Films that contain ruthenium: calculated work function and density of states near the Fermi level

Using PBE in SIESTA 5.4.2, we calculate the work function and density of states near the Fermi level for each of 9 films that contain ruthenium. The table shows the values. We relax the crystal structures with PBEsol before these calculations.

```
crystal,crystal structure,film,work function (eV),DOS within 0.2 eV of the Fermi level (states/eV per atom)
SrRu2As2(100),I4/mmm,6.2 Å,3.561,0.59
Al3CoRhRu(010),Amm2,8.3 Å,4.580,0.70
ZrRuP(001),Pnma,10.9 Å,2.954,0.76
Ru2Si(001),Pnma,11.1 Å,4.470,0.82
Y5Ru2(001),C2/c,7.1 Å,2.571,0.83
GaRu2Bi(001),P2_1,15.2 Å,4.046,0.93
VRuSi(110),half-Heusler,4.0 Å,4.052,1.42
Fe2NiRu(110),P4/mmm,4.2 Å,4.434,1.50
ZnCoRuGe(110),F-43m,4.1 Å,4.391,1.73
```

The density of states near the Fermi level ranges from 0.59 states/eV per atom for SrRu2As2(100) to 1.73 states/eV per atom for ZnCoRuGe(110). Sorting by work function leaves the density of states near the Fermi level without a clear pattern. The work function of GaRu2Bi(001) is 4.046 eV and that of VRuSi(110) is 4.052 eV, almost the same, yet the density of states near the Fermi level differs clearly, 0.93 states/eV per atom against 1.42 states/eV per atom.